The table below gives calculated values of the Fermi velocity and volume per atom for 10 crystals that contain aluminium. All calculations used r2SCAN as implemented in VASP 6.6.1.

| crystal | mean Fermi velocity (×10⁵ m/s) | volume per atom (Å³) |
|---|---|---|
| Al2Sn (antifluorite) | 8.134 | 24.4 |
| AlBSb2 (Cm) | 8.053 | 20.0 |
| ScAlAs2 (P4/mmm) | 6.426 | 19.7 |
| ScAlSb2 (P4/mmm) | 5.965 | 25.0 |
| ScAl (CsCl type) | 5.080 | 19.2 |
| Al2NiRh (Heusler) | 5.062 | 12.6 |
| TiAl (Cmcm) | 3.591 | 16.3 |
| TiAlRh2 (P4/mmm) | 3.359 | 14.1 |
| AlCoCuIr (P3m1) | 3.210 | 12.8 |
| Mn2Al (I4/mmm) | 2.238 | 11.3 |

Al2Sn shows the highest Fermi velocity in the set, 8.134 ×10⁵ m/s, and Mn2Al the lowest, 2.238 ×10⁵ m/s. Crystals with a higher Fermi velocity tend to have a larger volume per atom as well.

One departure from this trend involves AlBSb2 and ScAlSb2: although the Fermi velocity of AlBSb2 is higher (8.053 ×10⁵ m/s versus 5.965 ×10⁵ m/s), its volume per atom, 20.0 Å³, is smaller than that of ScAlSb2, 25.0 Å³. Similar Fermi velocities do not guarantee similar volumes per atom: ScAl and Al2NiRh have Fermi velocities of 5.080 ×10⁵ m/s and 5.062 ×10⁵ m/s but volumes per atom of 19.2 Å³ and 12.6 Å³.